The table lists minimum direct gap, electron affinity and ionisation energy for 10 films with (11-20) faces, calculated at the SCAN level with VASP 6.6.1. The crystal structures were relaxed beforehand with LDA.

```json
[
  {"crystal": "Cs2ICl(11-20)", "crystal structure": "R-3m", "film": "10.0 Å", "minimum direct gap (eV)": 4.4, "electron affinity (eV)": 0.91, "ionisation energy (eV)": 5.30},
  {"crystal": "K2ICl(11-20)", "crystal structure": "R-3m", "film": "11.4 Å", "minimum direct gap (eV)": 4.4, "electron affinity (eV)": 1.12, "ionisation energy (eV)": 5.57},
  {"crystal": "ScAlN2(11-20)", "crystal structure": "P-6m2", "film": "7.0 Å", "minimum direct gap (eV)": 1.4, "electron affinity (eV)": 2.05, "ionisation energy (eV)": 3.50},
  {"crystal": "CaBe2As2(11-20)", "crystal structure": "P-3m1", "film": "11.4 Å", "minimum direct gap (eV)": 1.8, "electron affinity (eV)": 2.74, "ionisation energy (eV)": 4.07},
  {"crystal": "Mg4Se3S(11-20)", "crystal structure": "R3m", "film": "10.3 Å", "minimum direct gap (eV)": 3.5, "electron affinity (eV)": 2.98, "ionisation energy (eV)": 6.45},
  {"crystal": "Zn5TeSe4(11-20)", "crystal structure": "R3m", "film": "6.0 Å", "minimum direct gap (eV)": 2.3, "electron affinity (eV)": 3.63, "ionisation energy (eV)": 5.71},
  {"crystal": "ScInO3(11-20)", "crystal structure": "R3c", "film": "8.0 Å", "minimum direct gap (eV)": 2.8, "electron affinity (eV)": 3.88, "ionisation energy (eV)": 6.68},
  {"crystal": "SnPbTe2(11-20)", "crystal structure": "R-3m", "film": "8.9 Å", "minimum direct gap (eV)": 0.8, "electron affinity (eV)": 3.89, "ionisation energy (eV)": 4.55},
  {"crystal": "CdHgSeS(11-20)", "crystal structure": "P3m1", "film": "8.4 Å", "minimum direct gap (eV)": 1.6, "electron affinity (eV)": 4.35, "ionisation energy (eV)": 5.90},
  {"crystal": "B2PN(11-20)", "crystal structure": "R3m", "film": "8.6 Å", "minimum direct gap (eV)": 1.2, "electron affinity (eV)": 4.49, "ionisation energy (eV)": 4.94}
]
```

In general, the minimum direct gap is smaller where the electron affinity is larger. The tendency does not hold for ScInO3(11-20) and ScAlN2(11-20). With a larger electron affinity (3.88 eV against 2.05 eV), ScInO3(11-20) still has a larger minimum direct gap (2.8 eV against 1.4 eV). ScInO3(11-20) and SnPbTe2(11-20) have nearly the same electron affinity (3.88 eV and 3.89 eV) but clearly different minimum direct gaps (2.8 eV and 0.8 eV).